For 11 point defects in crystals that contain carbon, the change in volume per atom and distance to the site's neighbours were calculated in VASP 6.6.1 at the LDA level and are listed below.

| crystal | crystal structure | defect | change in volume (%) | mean distance to neighbours (Å) |
|---|---|---|---|---|
| Hf2SnC | P6_3/mmc | N-doped, cell of 32 atoms | -0.744 | 2.24 |
| TiTa2NbC4 | Cmmm | 6.25% Ge | 3.628 | 2.40 |
| Ti4AlGeC2 | P-6m2 | In-doped, cell of 32 atoms | 1.614 | 2.91 |
| Si5SnC6 | P3m1 | P-doped, cell of 48 atoms | 2.429 | 2.18 |
| HfTiC2 | R-3m | Ta-doped, cell of 28 atoms | 0.702 | 2.19 |
| SiC | R3m | 12.5% As | 8.735 | 2.37 |
| Zr3Si5C8 | P-4 | Al-doped, cell of 32 atoms | -4.936 | 2.06 |
| TaNb2CN2 | C2 | P-doped, +2.4% biaxial strain in the (100) plane, cell of 24 atoms | 1.982 | 2.36 |
| LiAlC2O6 | R-3 | P-doped, cell of 40 atoms | 10.086 | 1.72 |
| TiSi3C4 | P3m1 | N-doped, cell of 32 atoms | -0.514 | 1.94 |
| Nb4AlRuC2 | P-3m1 | 25% B | 0.837 | 2.22 |

Of all entries, In-doped Ti4AlGeC2 has the largest distance to the site's neighbours at 2.91 Å, while P-doped LiAlC2O6 has the smallest at 1.72 Å. No clear relation between change in volume per atom and distance to the site's neighbours shows up in this table.